The following table gives 16 chlorine-doped crystals together with their density of states near the Fermi level, change in volume per atom and substitution energy, as obtained from r2SCAN+D3(BJ) calculations run in the unnamed plane-wave code.

```json
[
  {"crystal": "BaSrTa2O6", "crystal structure": "P4/mmm", "defect": "Cl-doped, cell of 40 atoms", "DOS within 0.4 eV of the Fermi level (states/eV per atom)": 0.251, "change in volume (%)": 2.721, "substitution energy (eV)": 5.24},
  {"crystal": "Pt5Te2Se8", "crystal structure": "C2/m", "defect": "Cl-doped, cell of 30 atoms", "DOS within 0.4 eV of the Fermi level (states/eV per atom)": 0.294, "change in volume (%)": 0.574, "substitution energy (eV)": 0.34},
  {"crystal": "PtTeS", "crystal structure": "P-3m1", "defect": "Cl-doped, cell of 24 atoms", "DOS within 0.4 eV of the Fermi level (states/eV per atom)": 0.307, "change in volume (%)": 2.219, "substitution energy (eV)": -0.30},
  {"crystal": "TaSe2", "crystal structure": "P-6m2", "defect": "Cl-doped, cell of 36 atoms", "DOS within 0.4 eV of the Fermi level (states/eV per atom)": 0.619, "change in volume (%)": -0.447, "substitution energy (eV)": -0.86},
  {"crystal": "Hf2TeSeS2", "crystal structure": "P3m1", "defect": "Cl-doped, cell of 24 atoms", "DOS within 0.4 eV of the Fermi level (states/eV per atom)": 0.276, "change in volume (%)": -1.756, "substitution energy (eV)": -1.28},
  {"crystal": "TaMoSe2S2", "crystal structure": "P-6m2", "defect": "Cl-doped, cell of 24 atoms", "DOS within 0.4 eV of the Fermi level (states/eV per atom)": 0.264, "change in volume (%)": 0.369, "substitution energy (eV)": -0.64},
  {"crystal": "ZrTiSe4", "crystal structure": "P2/m", "defect": "Cl-doped, cell of 24 atoms", "DOS within 0.4 eV of the Fermi level (states/eV per atom)": 0.367, "change in volume (%)": -0.175, "substitution energy (eV)": -0.95},
  {"crystal": "TiTaMo2S8", "crystal structure": "Pmm2", "defect": "Cl-doped, cell of 48 atoms", "DOS within 0.4 eV of the Fermi level (states/eV per atom)": 0.421, "change in volume (%)": 0.131, "substitution energy (eV)": -1.05},
  {"crystal": "Zr3PtTe4S4", "crystal structure": "Pm", "defect": "Cl-doped, cell of 24 atoms", "DOS within 0.4 eV of the Fermi level (states/eV per atom)": 0.217, "change in volume (%)": 0.215, "substitution energy (eV)": -0.40},
  {"crystal": "Hf4TaTe4S6", "crystal structure": "P-3m1", "defect": "Cl-doped, cell of 60 atoms", "DOS within 0.4 eV of the Fermi level (states/eV per atom)": 0.339, "change in volume (%)": -0.685, "substitution energy (eV)": -1.33},
  {"crystal": "HfTaTeSe3", "crystal structure": "Pm", "defect": "Cl-doped, cell of 24 atoms", "DOS within 0.4 eV of the Fermi level (states/eV per atom)": 0.434, "change in volume (%)": -0.347, "substitution energy (eV)": -0.20},
  {"crystal": "AlMoB", "crystal structure": "Cmcm", "defect": "Cl-doped, cell of 30 atoms", "DOS within 0.4 eV of the Fermi level (states/eV per atom)": 0.245, "change in volume (%)": 5.091, "substitution energy (eV)": 6.63},
  {"crystal": "CsOs2O6", "crystal structure": "Fd-3m", "defect": "Cl-doped, cell of 36 atoms", "DOS within 0.4 eV of the Fermi level (states/eV per atom)": 0.509, "change in volume (%)": 2.395, "substitution energy (eV)": 0.95},
  {"crystal": "CaCu2O3", "crystal structure": "Pmmn", "defect": "Cl-doped, cell of 48 atoms", "DOS within 0.4 eV of the Fermi level (states/eV per atom)": 0.260, "change in volume (%)": 2.344, "substitution energy (eV)": 2.02},
  {"crystal": "ZrTe2", "crystal structure": "CdI2 type", "defect": "Cl-doped, cell of 27 atoms", "DOS within 0.4 eV of the Fermi level (states/eV per atom)": 0.264, "change in volume (%)": -0.653, "substitution energy (eV)": -1.21},
  {"crystal": "TiS", "crystal structure": "WC type", "defect": "Cl-doped, cell of 54 atoms", "DOS within 0.4 eV of the Fermi level (states/eV per atom)": 0.272, "change in volume (%)": 0.119, "substitution energy (eV)": 1.43}
]
```

A larger change in volume per atom and a higher substitution energy tend to go together in these crystals, even if not every crystal fits the pattern. One exception is worth pointing out: Cl-doped PtTeS has a larger change in volume per atom than Cl-doped TiS (2.219 % against 0.119 %), but its substitution energy is lower, -0.30 eV compared with 1.43 eV. Comparing Cl-doped TaMoSe2S2 with Cl-doped HfTaTeSe3 gives another counterexample. The change in volume per atom of Cl-doped TaMoSe2S2, at 0.369 %, is larger than the -0.347 % of Cl-doped HfTaTeSe3, whereas its substitution energy, at -0.64 eV, is lower than the -0.20 eV found for Cl-doped HfTaTeSe3. Of all the crystals in the table, Cl-doped AlMoB has the largest change in volume per atom, at 5.091 %, and Cl-doped Hf2TeSeS2 the smallest change in volume per atom, at -1.756 %. If we separate out the 3 crystals that contain oxygen, their change in volume per atom averages 2.487 %, against 0.358 % for the others. We treat every defect as neutral, and the defect energies assume that atoms are exchanged with the pure elements.